GPAW with local orbitals calculations with PBEsol gave the effective electron mass and band gap of the 16 crystals that contain selenium tabulated below. Before these calculations, each structure was relaxed with r2SCAN. Unlike the other columns, the mean atomic mass comes from the formula alone.

```
crystal       structure  electron mass (mₑ)  band gap (eV)  mean atomic mass (u)
Si3SnSe7S            P1                 1.2            1.8                 65.65
TiGeSn2Se4S4         C2                 0.8            1.0                 66.84
ZrGeSn2Se4S4         C2                 0.7            1.2                 70.45
Hf2Pt2SeS7           Cm                 0.4            0.5                 87.54
Sn4Se5S3             Cm                 0.3            0.4                 80.49
SiGeSn2Se4S4         C2                 0.3            1.7                 65.19
SiSn3Se7S            P1                 0.3            1.6                 80.76
Li2MgSnSe4           Pc                 0.3            1.9                 59.10
Be4Te3Se          P-4m2                 0.3            2.9                 62.23
Mg3ZnSeS3          Pmm2                 0.2            2.5                 39.18
NaInSe2           I-42d                 0.2            1.4                 73.94
Mg2Zn2SeS3         Pmm2                 0.2            2.1                 44.32
Mg2Cd2Te2SeS       Pmm2                 0.1            1.0                 79.96
SnPb2Te2Se        P-3m1                 0.1            0.3                144.55
Zn2Cd2Se3S           Pm                 0.1            0.8                 78.07
Zn5Te4Se             Cm                 0.1            1.0                 91.63
```

A higher mean atomic mass tends to go with a smaller band gap. SiSn3Se7S is an exception: its mean atomic mass is higher than that of TiGeSn2Se4S4 (80.76 u against 66.84 u), yet its band gap is larger (1.6 eV against 1.0 eV). The band gap is largest for Be4Te3Se and smallest for SnPb2Te2Se, at 2.9 eV and 0.3 eV. With almost equal mean atomic mass, 80.49 u for Sn4Se5S3 and 80.76 u for SiSn3Se7S, the two differ clearly in band gap: 0.4 eV against 1.6 eV.

Calculations with PBEsol usually give smaller band gaps than measurements do.